Computed maximum shift of a host atom, outward shift of the neighbours and defect formation energy of selected point defects in crystals that contain aluminium

Calculations were carried out with MACE at the MACE-MPA-0 level for 10 point defects in crystals that contain aluminium. The maximum shift of a host atom, outward shift of the neighbours and defect formation energy obtained are listed below.

```
crystal,crystal structure,defect,max. shift of a host atom (Å),mean outward shift of neighbours (Å),defect formation energy (eV)
AlSb,P1,"Sb vacancy (site 5 of 5), cell of 29 atoms",0.385,0.304,0.936
AlN,rock salt,"Al vacancy, +0.8% biaxial strain in the (111) plane, cell of 31 atoms",0.092,0.092,4.629
Al3CuPt,P3m1,"Al-on-Cu antisite, cell of 30 atoms",0.139,0.061,1.066
AlBN2,P-4m2,"N vacancy, cell of 31 atoms",0.308,0.053,4.040
Al2Ga3P3N2,R3m,"Ga-on-Al antisite (next to 1 N), cell of 30 atoms",0.044,0.044,0.860
Ti2AlN3,C2/m,"N vacancy (site 3 of 4), cell of 35 atoms",0.091,0.022,2.846
Li2AlAg,F-43m,"Ag-on-Li antisite (next to 4 Al and 4 Li), cell of 32 atoms",0.028,-0.010,0.029
La2AlCo2As,P4mm,"Al vacancy, cell of 23 atoms",0.156,-0.024,1.952
InAlSb2,P-4m2,"Al-on-Sb antisite, cell of 32 atoms",0.209,-0.127,1.341
AlGaS3,C2/m,"S vacancy (next to 1 Al and 2 Ga), cell of 29 atoms",0.511,-0.155,1.854
```

Among the crystals listed, the outward shift of the neighbours is largest for the Sb vacancy in AlSb, at 0.304 Å, and smallest for the S vacancy in AlGaS3, at −0.155 Å. No clear relation between the outward shift of the neighbours and the maximum shift of a host atom is apparent in this table. The energies given are for neutral defects, with atoms taken from or given to the pure elements.